Films with (0001) faces: calculated work function and density of states near the Fermi level

In this example we consider 6 films with (0001) faces. For each of them the work function and density of states near the Fermi level were calculated at the PBE level using Quantum ESPRESSO 7.5, and the results are collected in the following table. It should be mentioned that the crystal structures were taken from an earlier relaxation with LDA.

| crystal | crystal structure | film | work function (eV) | DOS within 0.2 eV of the Fermi level (states/eV per atom) |
|---|---|---|---|---|
| Ni(0001) | – | 8 Å, Ni at the surface | 5.1 | 1.899 |
| NiCu(0001) | – | 8 Å, Cu at the surface | 5.0 | 1.147 |
| NiPd(0001) | – | 8 Å, Pd at the surface | 5.1 | 1.289 |
| Mg3Sn(0001) | P6_3/mmc | 12.8 Å | 3.6 | 0.406 |
| FeNi(0001) | – | 8 Å, Fe at the surface | 5.3 | 1.089 |
| Ti3Pb(0001) | P6_3/mmc | 9.4 Å | 4.2 | 1.512 |

If we compare density of states near the Fermi level and work function, no consistent pattern emerges in this set. Of the crystals in the table, Ni(0001) has the highest density of states near the Fermi level, 1.899 states/eV per atom, and Mg3Sn(0001) has the lowest, 0.406 states/eV per atom.